### Table of elastic constant C11 and band gap for a set of crystals of space group Fm-3m that contain silver

Calculations with r2SCAN in VASP have now been completed for 6 crystals of space group Fm-3m that contain silver, and the table presents the resulting elastic constant C11 and band gap.

```
crystal     C11 (GPa)  band gap (eV)
LaAg3              73           0.00
Cs2InAgBr6         42           0.73
Cs2AgSbBr6         43           1.11
Ag3Sn              84           0.00
Cs2AgBiBr6         42           1.65
Cs2AgAsBr6         45           0.98
```

Along Cs2AgAsBr6 45 GPa, Cs2AgSbBr6 43 GPa, Cs2AgBiBr6 42 GPa, where a single element descends its group, each step brings a decrease in the elastic constant C11. A larger band gap is, for the most part, accompanied by a lower elastic constant C11. One departure from the trend concerns Cs2AgSbBr6 and Cs2InAgBr6. With a band gap of 1.11 eV, Cs2AgSbBr6 lies above Cs2InAgBr6 at 0.73 eV, but its elastic constant C11, 43 GPa, is higher than that of Cs2InAgBr6, 42 GPa.